Calculated volume per atom and formation energy of crystals that contain silicon

Listed here are 13 crystals that contain silicon with their volume per atom and formation energy, calculated at the PBEsol level using VASP 6.6.1. The mean atomic mass is fixed by the formula of each crystal and is therefore not a calculated result.

| crystal | structure | volume per atom (Å³) | formation energy (eV/atom) | mean atomic mass (u) |
|---|---|---|---|---|
| SiSn | Pmm2 | 26.823 | 0.15 | 73.4 |
| SiPbS3 | R3c | 26.742 | -0.44 | 66.3 |
| SiGeSn | P3m1 | 25.445 | 0.11 | 73.1 |
| Si3Sn3P8 | P-6 | 24.620 | 0.19 | 49.2 |
| Si2Ge3Pb2C | Fmm2 | 22.389 | 0.43 | 87.6 |
| Si6Ge5Sn | P31m | 22.070 | 0.06 | 54.2 |
| MgZnAgSi | F-43m | 16.431 | 0.13 | 56.4 |
| Al6Si | C2/m | 15.824 | 0.04 | 27.1 |
| Hf3VSi4Ge4 | C222 | 15.698 | -0.50 | 82.4 |
| Hf3Ti5Si8 | Pmm2 | 15.479 | -0.58 | 62.5 |
| CoIrSi4 | R-3m | 13.847 | -0.55 | 60.6 |
| NbSi7C8 | P3m1 | 10.786 | -0.16 | 24.1 |
| Si2As3PO14 | P1 | 10.422 | -1.77 | 26.8 |

Among these crystals, the volume per atom reaches its maximum of 26.823 Å³ for SiSn and its minimum of 10.422 Å³ for Si2As3PO14. Crystals with a higher formation energy mostly have a larger volume per atom as well. The tendency does not hold for MgZnAgSi and SiPbS3. The formation energy is 0.13 eV/atom for MgZnAgSi and -0.44 eV/atom for SiPbS3, so it is higher for MgZnAgSi, whereas the volume per atom of MgZnAgSi (16.431 Å³) is smaller than that of SiPbS3 (26.742 Å³).

Such calculations cannot establish that all of these crystals can be made. Some of them have only been described on paper.